For 20 crystals that contain gallium, the band gaps were calculated at the revTPSS level in VASP. The results are tabulated below. All calculations used structures previously relaxed at the PBEsol level. The mean atomic mass column was taken from the formula, not from the calculations.

\begin{tabular}{lrrr}
\hline
crystal & structure & band gap (eV) & mean atomic mass (u) \\
\hline
AlGaO3 & R32 & 4.12 & 28.94 \\
AlGa3O6 & Cm & 2.83 & 33.21 \\
Ga2S3 & Cc & 2.11 & 47.13 \\
Al3GaIn2N6 & Cm & 1.60 & 38.70 \\
AlGaCu2O4 & P-3m1 & 1.35 & 35.97 \\
AlGa2Cu3O6 & C2/m & 1.28 & 37.76 \\
AlGaIn2S6 & R3 & 1.23 & 51.87 \\
AlGa3In2N6 & Cm & 0.94 & 45.82 \\
Ga5As4P & R3m & 0.86 & 67.93 \\
GaAlSb2 & P3m1 & 0.43 & 85.06 \\
Ga3InAs3P & Pm & 0.36 & 72.47 \\
Ga3In5 & Pmmm & 0.00 & 97.91 \\
Ga4AsPN2 & Pm & 0.00 & 51.60 \\
Mn3Ga & I4/mmm & 0.00 & 58.63 \\
GaAuO2 & R-3m & 0.00 & 74.67 \\
Mn2Ga5 & P4/mbm & 0.00 & 65.50 \\
GaIn2As3 & I-4m2 & 0.00 & 87.35 \\
AlGa2AsN4 & P-42m & 0.00 & 37.17 \\
AlGaIn4As6 & P3m1 & 0.00 & 83.79 \\
Ga2Tl2Bi3Sb & Pm & 0.00 & 162.11 \\
\hline
\end{tabular}

The 5 crystals that contain oxygen had a mean band gap of 1.92 eV, the others one of 0.50 eV. Crystals with a higher mean atomic mass generally had a smaller band gap. The trend did not hold for Ga5As4P compared with AlGa2AsN4. Although Ga5As4P had the higher mean atomic mass (67.93 u versus 37.17 u), its band gap (0.86 eV) was larger than that of AlGa2AsN4 (0.00 eV).